Computed with revPBE (SIESTA): density and formation energy for 8 crystals that contain calcium. The mean atomic mass is not a computed result, it follows from the formula.

```
crystal     structure  density (g/cm³)  formation energy (eV/atom)  mean atomic mass (u)
CaTl3      Cu3Au type              8.8                       -0.22                 163.3
CaPb3      Cu3Au type              8.5                       -0.34                 165.4
CaCu2Pt3         Cmmm             11.8                       -0.46                 125.4
CaCuPt4          Cmmm             13.4                       -0.49                 147.3
SrCaRu2O6        Imm2              5.7                       -1.76                  42.6
Ca2HfSnO6       Fm-3m              5.6                       -2.55                  47.3
BaCaNb2O6        Amm2              5.5                       -2.75                  45.9
CaLu2CrO6         R-3              6.8                       -2.77                  53.8
```

CaTl3 has the highest formation energy (-0.22 eV/atom), CaLu2CrO6 the lowest (-2.77 eV/atom). A higher mean atomic mass usually goes with a higher formation energy. One exception is CaLu2CrO6. Its mean atomic mass is higher than that of SrCaRu2O6 (53.8 u vs 42.6 u), but its formation energy is lower (-2.77 eV/atom vs -1.76 eV/atom). The 4 crystals that contain oxygen have a mean formation energy of -2.46 eV/atom, the others -0.38 eV/atom.